We used VASP with PBE to calculate the work function, surface energy, density of states near the Fermi level and mean nearest-neighbour distance of 9 films with (001) faces. The table shows what came out.

| crystal | crystal structure | film | work function (eV) | surface energy (J/m²) | DOS within 0.2 eV of the Fermi level (states/eV per atom) | mean nearest-neighbour distance (Å) |
|---|---|---|---|---|---|---|
| NbC(001) | rock salt | 9.0 Å | 3.571 | 1.41 | 0.410 | 2.14 |
| TiRuSi(001) | Pnma | 7.2 Å | 3.629 | 2.42 | 1.068 | 2.43 |
| Fe4Co(001) | I4/mmm | 7.1 Å | 3.820 | 2.59 | 1.203 | 2.45 |
| IrTe2(001) | C2/m | 9.0 Å | 4.456 | 0.73 | 0.298 | 2.60 |
| Al12Mo(001) | Im-3 | 7.6 Å | 4.071 | 1.13 | 0.396 | 2.69 |
| Tc(001) | fcc | 21.3 Å | 4.501 | 2.94 | 1.167 | 2.69 |
| AuSb2(001) | Pa-3 | 10.2 Å | 4.277 | 0.30 | 0.391 | 2.75 |
| Pd3Pt2(001) | Immm | 20.9 Å | 4.900 | 1.63 | 2.071 | 2.76 |
| In(001) | fcc | 14.4 Å | 3.906 | 0.31 | 0.428 | 3.35 |

The highest density of states near the Fermi level we found belongs to Pd3Pt2(001), at 2.071 states/eV per atom. The lowest belongs to IrTe2(001), at 0.298 states/eV per atom. Crystals with a higher density of states near the Fermi level mostly also have a higher surface energy. This does not hold for Pd3Pt2(001) and Tc(001), though: the density of states near the Fermi level of Pd3Pt2(001) is higher (2.071 states/eV per atom compared with 1.167 states/eV per atom), yet its surface energy is lower than that of Tc(001) (1.63 J/m² compared with 2.94 J/m²).